## Log entry: bulk modulus and elastic constant C13 of crystals of space group P4mm

Below are the bulk modulus and elastic constant C13 for 8 crystals of space group P4mm. I computed every value with SevenNet-l3i5 in SevenNet.

```json
[
  {"crystal": "ZrHf2TiN4", "bulk modulus (GPa)": 260.4, "C13 (GPa)": 150.57},
  {"crystal": "Mn3GaCo3Sn", "bulk modulus (GPa)": 190.9, "C13 (GPa)": 181.54},
  {"crystal": "AlAgPtIr", "bulk modulus (GPa)": 165.0, "C13 (GPa)": 142.51},
  {"crystal": "MnAlCoCu", "bulk modulus (GPa)": 133.4, "C13 (GPa)": 100.80},
  {"crystal": "SrZrNi4Si4", "bulk modulus (GPa)": 103.0, "C13 (GPa)": 88.19},
  {"crystal": "ScHf3Al12", "bulk modulus (GPa)": 99.2, "C13 (GPa)": 71.63},
  {"crystal": "TiSnPb2O6", "bulk modulus (GPa)": 97.6, "C13 (GPa)": 48.93},
  {"crystal": "Mn3Co3Sn2", "bulk modulus (GPa)": 35.9, "C13 (GPa)": 11.62}
]
```

I see a tendency for the elastic constant C13 to be higher where the bulk modulus is higher. Compare ZrHf2TiN4 and Mn3GaCo3Sn. The bulk modulus of ZrHf2TiN4 is higher (260.4 GPa against 190.9 GPa), and still its elastic constant C13 is lower (150.57 GPa against 181.54 GPa). Of all rows, ZrHf2TiN4 shows the highest bulk modulus, at 260.4 GPa. The lowest bulk modulus belongs to Mn3Co3Sn2, at 35.9 GPa. A caveat: calculations of this kind don't show which of these crystals can be made, and a few exist only in theory.